The table below lists the band gap, density and mean nearest-neighbour distance of 9 crystals that contain oxygen, which I calculated with MS1 in VASP.

```
crystal     structure  band gap (eV)  density (g/cm³)  mean nearest-neighbour distance (Å)
Ca6SiGeO2      P4/mmm           0.36             2.89                                2.569
Ca3SiO          Pm-3m           0.42             2.56                                2.568
Ca3SiO           Imma           0.60             2.56                                2.521
Y2O3            P-3m1           4.68             5.49                                2.274
Mg2TaO3         P-3m1           0.00             7.89                                2.097
Mg2VO3           C2/m           1.42             4.26                                2.094
AlGa2Ag3O6       C2/m           1.06             6.88                                1.984
Sc2Ge2O7         C2/m           4.93             4.14                                1.808
Si3GeO8          Pmmm           4.69             4.79                                1.784
```

Ca6SiGeO2 has the largest mean nearest-neighbour distance in the table, 2.569 Å, and Si3GeO8 has the smallest mean nearest-neighbour distance, 1.784 Å. On the whole, the band gap is smaller where the mean nearest-neighbour distance is larger.

One pair that does not fit is Ca3SiO (Pm-3m) (mean nearest-neighbour distance 2.568 Å, band gap 0.42 eV) and Mg2TaO3 (mean nearest-neighbour distance 2.097 Å, band gap 0.00 eV). The mean nearest-neighbour distance of Ca3SiO (Pm-3m) is larger, and still its band gap is larger. Y2O3 and AlGa2Ag3O6 also go against the trend: Y2O3 has the larger mean nearest-neighbour distance (2.274 Å against 1.984 Å), yet its band gap is larger, 4.68 eV against 1.06 eV for AlGa2Ag3O6.